Comparing films with (100) faces by density of states near the Fermi level, mean nearest-neighbour distance and work function

For 13 films with (100) faces, we calculated the density of states near the Fermi level, mean nearest-neighbour distance and work function with PBEsol, using VASP, and gathered the results in the table.

```
crystal,crystal structure,film,DOS within 0.2 eV of the Fermi level (states/eV per atom),mean nearest-neighbour distance (Å),work function (eV)
La2Bi(100),I4/mmm,9.3 Å,1.39,3.27,2.93
SnSb(100),I-4m2,8.9 Å,0.50,3.00,4.35
Ti2Al3WSi3(100),–,"8 Å, Al at the surface",0.34,2.61,3.40
NiPd(100),C2/m,4.3 Å,1.72,2.48,5.21
TiSi(100),–,"10 Å, Si at the surface",0.56,2.44,3.01
TiSi2(100),Cmcm,3.5 Å,1.23,2.43,4.44
Mn3CuAs2(100),–,"7 Å, Cu at the surface",0.68,2.40,4.42
Ni2Cu5(100),C2/m,4.1 Å,0.91,2.40,4.64
CoNi4(100),C2/m,7.1 Å,1.42,2.39,4.87
Ru2AsP(100),Pmn2_1,8.0 Å,0.65,2.33,4.85
NiAs2(100),Pnnm,11.8 Å,0.34,2.29,4.79
RuO2(100),P4_2/mnm,4.5 Å,0.94,1.89,5.42
MoSiO4(100),Cmmm,12.7 Å,0.18,1.82,5.81
```

Of all the crystals here, La2Bi(100) has the largest mean nearest-neighbour distance (3.27 Å) and MoSiO4(100) the smallest (1.82 Å). Here work function and mean nearest-neighbour distance pull in opposite directions. Where the work function is larger, the mean nearest-neighbour distance is usually smaller. Compare NiPd(100) with Mn3CuAs2(100). NiPd(100) has a larger work function, 5.21 eV against 4.42 eV, and still its mean nearest-neighbour distance, at 2.48 Å, is larger than that of Mn3CuAs2(100), at 2.40 Å. A further case involves SnSb(100) and TiSi(100): although SnSb(100) has the larger work function, 4.35 eV to the 3.01 eV of TiSi(100), the mean nearest-neighbour distance of SnSb(100) is larger, 3.00 Å against 2.44 Å.